**Calculated electron affinity, band gap and ionisation energy for films with (0001) faces**

This table covers 9 films with (0001) faces. For each, the electron affinity, band gap and ionisation energy were computed with LDA. SIESTA was used. The crystal structures were relaxed beforehand with PBEsol. This is a different method.

| crystal | crystal structure | film | electron affinity (eV) | band gap (eV) | ionisation energy (eV) |
|---|---|---|---|---|---|
| SiO2(0001) | P3_221 | 7.3 Å | 5.06 | 3.716 | 8.774 |
| Ge15As2N18(0001) | – | 8 Å, As at the surface | 4.85 | 0.806 | 5.656 |
| Si7S2O12(0001) | – | 13 Å, S at the surface | 4.29 | 2.844 | 7.130 |
| GaInO3(0001) | R-3 | 4.7 Å | 4.25 | 1.391 | 5.638 |
| Si7Se2O12(0001) | – | 13 Å, Se at the surface | 4.25 | 2.324 | 6.569 |
| InCu3O2(0001) | R-3m | 13.0 Å | 4.23 | 0.320 | 4.553 |
| ScInO3(0001) | R-3 | 9.6 Å | 3.77 | 3.017 | 6.789 |
| TiZnO3(0001) | R-3 | 18.4 Å | 3.52 | 3.124 | 6.640 |
| MgGeO3(0001) | R-3 | 13.8 Å | 2.21 | 3.753 | 5.963 |

The ionisation energy and the band gap tend to rise together. A higher ionisation energy is mostly found with a larger band gap. Si7S2O12(0001) is an exception. Its ionisation energy is higher than that of MgGeO3(0001) (7.130 eV against 5.963 eV). Yet its band gap, 2.844 eV, is smaller than that of MgGeO3(0001), 3.753 eV. At the top of the range in band gap stands MgGeO3(0001), with 3.753 eV. At the bottom stands InCu3O2(0001), with 0.320 eV.